Here are 10 crystals that contain silicon with their longitudinal speed of sound and maximum zone-centre phonon frequency without LO shift. Every value comes from a MACE-MPA-0 calculation in MACE.

```
crystal,structure,longitudinal speed of sound (km/s),"max. phonon at Γ, no LO shift (cm⁻¹)"
Mg2SiGeO6,C2/m,7.940,749.1
ZrTi2NbSi8,Pmm2,7.825,406.1
ZrTa2Si6,C222,7.051,379.9
Ti2Ni2SiGe,P2_1/m,6.489,379.5
TaW2Si4Ge2,Cm,6.472,364.3
Ni4Pt4Si5Ge3,Pm,4.884,411.9
ZnCu2SiSe2S2,C2,4.767,434.7
ZnPt5Si,P4/mmm,4.137,349.0
Pt4SiGe3,Pm,4.107,338.5
Pt6SiGe2,P-6,3.698,328.2
```

Crystals with a higher longitudinal speed of sound tend to have a higher maximum zone-centre phonon frequency without LO shift as well, though not in every case. Take ZrTa2Si6 and ZnCu2SiSe2S2: the longitudinal speed of sound is higher for ZrTa2Si6 (7.051 km/s against 4.767 km/s), but the maximum zone-centre phonon frequency without LO shift is lower (379.9 cm⁻¹ against 434.7 cm⁻¹).

Compare Ti2Ni2SiGe with Ni4Pt4Si5Ge3 as well. The longitudinal speed of sound is higher for Ti2Ni2SiGe, 6.489 km/s against 4.884 km/s, yet the maximum zone-centre phonon frequency without LO shift of Ti2Ni2SiGe is lower: 379.5 cm⁻¹ against 411.9 cm⁻¹ for Ni4Pt4Si5Ge3. Mg2SiGeO6 and ZrTi2NbSi8 match in longitudinal speed of sound, 7.940 km/s to 7.825 km/s, yet differ clearly in maximum zone-centre phonon frequency without LO shift, 749.1 cm⁻¹ to 406.1 cm⁻¹.